We report the calculated gap between filled and empty levels and maximum atomic spin moment of 6 point defects in crystals that contain bromine. All values come from PBE+D3(BJ) runs in CP2K 2026.2. Before the calculations, each crystal structure was relaxed with PBEsol.

| crystal | crystal structure | defect | gap between filled and empty levels (eV) | max. spin moment of an atom (μB) |
|---|---|---|---|---|
| Cs2SnBr6 | Fm-3m | 4.17% Se | 0.0 | 0.84 |
| BaBrF | P4/nmm | 12.5% Te | 0.0 | 0.77 |
| CdSbS2Br | C2/m | 25% Si | 0.4 | 0.53 |
| La2Br3Cl3 | Pm | 16.7% Se | 0.4 | 0.81 |
| BaIBr | – | I vacancy, sheet, cell of 35 atoms | 0.6 | 0.33 |
| Sr2H2BrCl | P4mm | H vacancy, cell of 23 atoms | 0.9 | 0.29 |

Cs2SnBr6 with 4.17% Se has the largest maximum atomic spin moment in the table at 0.84 μB, while the H vacancy in Sr2H2BrCl has the smallest at 0.29 μB. In most cases, the maximum atomic spin moment is smaller where the gap between filled and empty levels is larger. Compared with BaBrF with 12.5% Te, La2Br3Cl3 with 16.7% Se has a larger gap between filled and empty levels, 0.4 eV against 0.0 eV, and nevertheless a larger maximum atomic spin moment, 0.81 μB against 0.77 μB.